# The minimum direct gaps of crystals of two elements

Here the calculated minimum direct gaps are shown for 9 crystals of two elements. The values come from PBEsol calculations carried out in Elk. Before these calculations, the structures had been relaxed with a different method, rev-vdW-DF2. No calculation is involved in the mean atomic mass, which is obtained from the formula.

\begin{tabular}{lrr}
\hline
crystal & minimum direct gap (eV) & mean atomic mass (u) \\
\hline
PbS (rock salt) & 0.31 & 119.6 \\
PbS (Cmcm) & 1.00 & 119.6 \\
GaN (Fmm2) & 1.64 & 41.9 \\
BAs (zinc blende) & 3.22 & 42.9 \\
BN (P-6m2) & 4.35 & 12.4 \\
BN (Fmm2) & 4.44 & 12.4 \\
BN (R3m) & 4.61 & 12.4 \\
BN (rock salt) & 5.81 & 12.4 \\
BN (wurtzite) & 8.16 & 12.4 \\
\hline
\end{tabular}

Of the crystals in the table, BN (wurtzite) has the largest minimum direct gap, at 8.16 eV, and PbS (rock salt) has the smallest, at 0.31 eV. The minimum direct gap mostly runs against the mean atomic mass, so that a higher mean atomic mass tends to come with a smaller minimum direct gap. GaN and BAs are one counterexample. The mean atomic mass of BAs (42.9 u) is higher than that of GaN (41.9 u), but the minimum direct gap of BAs (3.22 eV) is larger than that of GaN (1.64 eV). The 6 crystals that contain boron have a mean minimum direct gap of 5.10 eV, against 0.98 eV for the rest.